Minimum direct gap, lattice parameter a, effective hole mass and effective electron mass of crystals of space group P3m1 that contain selenium

The table lists the minimum direct gap, lattice parameter a, effective hole mass and effective electron mass of 10 crystals of space group P3m1 that contain selenium, calculated with AM05 in SIESTA.

| crystal | minimum direct gap (eV) | a (Å) | hole mass (mₑ) | electron mass (mₑ) |
|---|---|---|---|---|
| MgZnSe2 | 1.7 | 4.1454 | 0.35 | 0.1 |
| NaAsTeSe | 0.7 | 4.7122 | 0.21 | 0.3 |
| MgCd3Te2Se2 | 0.6 | 4.4711 | 0.25 | 0.1 |
| ZnHgPbSe3 | 1.1 | 4.2639 | 0.59 | 0.2 |
| Zn6Se5S | 1.6 | 3.9660 | 0.32 | 0.1 |
| BeCd3Te2Se2 | 0.6 | 4.3021 | 0.23 | 0.1 |
| MgZn3Te2Se2 | 0.8 | 4.2456 | 0.33 | 0.1 |
| NaBiTeSe | 0.9 | 5.1256 | 0.33 | 0.3 |
| ZnCdPbSe3 | 1.5 | 4.2287 | 0.63 | 0.6 |
| InSbSe2 | 0.7 | 4.8162 | 0.39 | 1.4 |

In most cases, the crystal with the larger lattice parameter a has the smaller minimum direct gap. Counterexample: NaBiTeSe and BeCd3Te2Se2. Lattice parameter a: 5.1256 Å and 4.3021 Å. Minimum direct gap: 0.9 eV and 0.6 eV. So NaBiTeSe has the larger lattice parameter a and yet the larger minimum direct gap. Average lattice parameter a of the 5 crystals that contain zinc: 4.1699 Å. Of the others: 4.6854 Å.